Crystals of space group P-4m2 that contain nickel: degree of spin polarisation near the Fermi level and lattice parameter a

Each of the 13 crystals of space group P-4m2 that contain nickel below appears with its degree of spin polarisation near the Fermi level and lattice parameter a. The values come from calculations with PBE in VASP 6.6.1.

```
crystal	degree of spin polarisation (%)	a (Å)
Fe2Ni3Au3	75.2	3.7909
MnFe3CoNi3	37.0	3.5313
FeCoNi3Pt3	67.8	3.7138
Co4Ni3Mo	68.3	3.5721
VFeNi3Pt3	18.9	3.7437
MnFeCo3Ni3	24.6	3.5607
Co2NiIrGe2	72.2	3.6799
Fe3Ni3Pt2	61.3	3.6959
FeNi3CuPt3	33.8	3.7211
MnCoNi3Pd3	67.5	3.7283
FeCo4Ni3	69.8	3.5457
Hf2CoNi3Si4	1.1	3.7442
FeNi3PdPt3	41.1	3.7845
```

Hf2CoNi3Si4 has the lowest degree of spin polarisation near the Fermi level of the set and Fe2Ni3Au3 the highest, with 1.1 % and 75.2 %. Across the table, the lattice parameter a and the degree of spin polarisation near the Fermi level appear unrelated. FeCoNi3Pt3 and FeNi3CuPt3 have nearly the same lattice parameter a, 3.7138 Å and 3.7211 Å, but their degree of spin polarisation near the Fermi level differs clearly: 67.8 % against 33.8 %.